Electron affinity, ionisation energy and band gap of films with (001) faces

Collected below are 9 films with (001) faces and their electron affinity, ionisation energy and band gap, each value the result of a PBE calculation in GPAW. The structures themselves come from an earlier relaxation with PBEsol.

```
crystal,crystal structure,film,electron affinity (eV),ionisation energy (eV),band gap (eV)
SnO2(001),rutile,4.8 Å,5.66,6.20,0.54
Si(001),diamond,"20.4 Å, H-capped",3.87,4.75,0.88
Zr3Sn2O10(001),–,"8 Å, Sn at the surface",4.52,6.05,1.53
RbAuTe(001),Pmma,14.4 Å,1.89,3.58,1.69
Hf2SO3(001),–,"10 Å, S at the surface",4.33,6.85,2.52
TiO2(001),P2_1/c,12.3 Å,5.03,7.59,2.57
BaLaYHfO6(001),–,"9 Å, Y at the surface",1.54,4.78,3.24
AlN(001),rock salt,16.2 Å,1.36,4.71,3.35
RbSO2F(001),P2_1/m,20.4 Å,1.99,6.04,4.05
```

Where the electron affinity is larger, the ionisation energy is mostly higher too. The tendency has exceptions, among them SnO2(001) and Hf2SO3(001). Although the electron affinity of SnO2(001) is larger, at 5.66 eV against 4.33 eV, its ionisation energy is lower: 6.20 eV against 6.85 eV. TiO2(001) tops the list for ionisation energy with 7.59 eV, while RbAuTe(001) comes last with 3.58 eV.